# Defect formation energy and maximum shift of a host atom of point defects in crystals that contain phosphorus

For 8 point defects in crystals that contain phosphorus, defect formation energy and maximum shift of a host atom were computed. The method was PBE+D3(BJ), and the program was VASP. The table shows the results.

| crystal | crystal structure | defect | defect formation energy (eV) | max. shift of a host atom (Å) |
|---|---|---|---|---|
| ZrPCl | P3m1 | Zr interstitial, +0.8% biaxial strain in the (0001) plane, cell of 28 atoms | -0.66 | 0.22 |
| TiPBr | P3m1 | Ti-on-P antisite, cell of 27 atoms | 1.26 | 0.22 |
| GaBPN | P-6m2 | P-on-B antisite, cell of 36 atoms | 1.02 | 0.34 |
| NiPS3 | C2/m | S-on-P antisite, cell of 30 atoms | 2.00 | 0.35 |
| P4Te3 | R-3m | P-on-Te antisite (site 2 of 2), cell of 28 atoms | -0.44 | 0.36 |
| SiP2 | Pbam | Si vacancy (site 1 of 2), cell of 47 atoms | 2.48 | 1.20 |
| AlBPN | R3m | P interstitial, cell of 29 atoms | 5.26 | 1.36 |
| Pd3P2S8 | P-3m1 | P vacancy, cell of 25 atoms | 2.71 | 1.55 |

Sorted by defect formation energy, the crystals show a mostly rising maximum shift of a host atom. A crystal with a higher defect formation energy usually has a larger maximum shift of a host atom. Compare the Ti-on-P antisite in TiPBr and the P-on-Te antisite in P4Te3. For the Ti-on-P antisite in TiPBr, the defect formation energy is 1.26 eV, for the P-on-Te antisite in P4Te3 it is -0.44 eV. So the defect formation energy of the Ti-on-P antisite in TiPBr is higher. But the maximum shift of a host atom of the Ti-on-P antisite in TiPBr, 0.22 Å, is smaller than that of the P-on-Te antisite in P4Te3, 0.36 Å.

Conditions: neutral defects, with atoms exchanged with the pure elements.